### Calculated minimum direct gap and lattice parameter a for crystals of space group P6_422

For 6 crystals of space group P6_422, the table gives the minimum direct gap and lattice parameter a as calculated with PBE. The calculations were run in CP2K. Unlike the other columns, the mean atomic mass was not calculated but taken from the formula.

| crystal | minimum direct gap (eV) | a (Å) | mean atomic mass (u) |
|---|---|---|---|
| CrSi2 | 0.53 | 4.401 | 36.06 |
| SnO2 | 1.72 | 6.026 | 50.24 |
| GeO2 | 2.87 | 5.423 | 34.88 |
| TiO2 | 3.37 | 5.755 | 26.62 |
| HfO2 | 4.60 | 6.137 | 70.16 |
| CO2 | 6.11 | 4.293 | 14.67 |

HfO2 has the largest lattice parameter a in the table, 6.137 Å, and CO2 the smallest, 4.293 Å. As a rule, a higher mean atomic mass goes with a larger lattice parameter a in this table, with some exceptions. This does not hold for CrSi2 and TiO2. Although CrSi2 has a higher mean atomic mass, 36.06 u against 26.62 u, its lattice parameter a of 4.401 Å is smaller than the 5.755 Å of TiO2.